For 17 crystals that contain hafnium, the volume per atom and density were calculated in the unnamed plane-wave code at the PBE level and are listed in the table. With PBE, calculated volumes usually come out slightly large. The densities are correspondingly slightly low.

| crystal | structure | volume per atom (Å³) | density (g/cm³) |
|---|---|---|---|
| Hf3Cu | Cu3Au type | 19.6 | 12.69 |
| Hf2O3 | P2_1 | 13.4 | 10.06 |
| SrHfSb2 | P6/mmm | 42.5 | 4.98 |
| Na3HfO | P6/mmm | 30.2 | 2.90 |
| Hf2Ru | cubic Laves | 19.5 | 13.02 |
| Hf8H | Fm-3m | 20.2 | 13.08 |
| HfBiBr2 | P4/mmm | 26.6 | 8.54 |
| Hf5AlN6 | P4/mmm | 11.4 | 12.23 |
| HfH3 | P6/mmm | 9.8 | 7.66 |
| HfF5 | P6/mmm | 13.5 | 5.60 |
| ZrHf2C3 | P-3m1 | 12.7 | 10.52 |
| LiHfO2 | P4/mmm | 10.3 | 8.74 |
| HfSi2O6 | C2 | 16.2 | 3.75 |
| HfSi2O6 | P-3m1 | 9.1 | 6.67 |
| Hf2Sb3 | Pm-3m | 31.8 | 7.55 |
| HfC5 | P4/mmm | 13.7 | 4.84 |
| HfSn3Se8 | C2/m | 30.5 | 5.29 |

The volume per atom and the density show no clear relation in this table. Density is the mean atomic mass divided by the volume per atom. With mass in u and volume in Å³, multiplying by 1.6605 gives g/cm³. Hf2O3 and HfF5 are almost equal in volume per atom, 13.4 Å³ and 13.5 Å³, while the density is 10.06 g/cm³ for Hf2O3 and 5.60 g/cm³ for HfF5.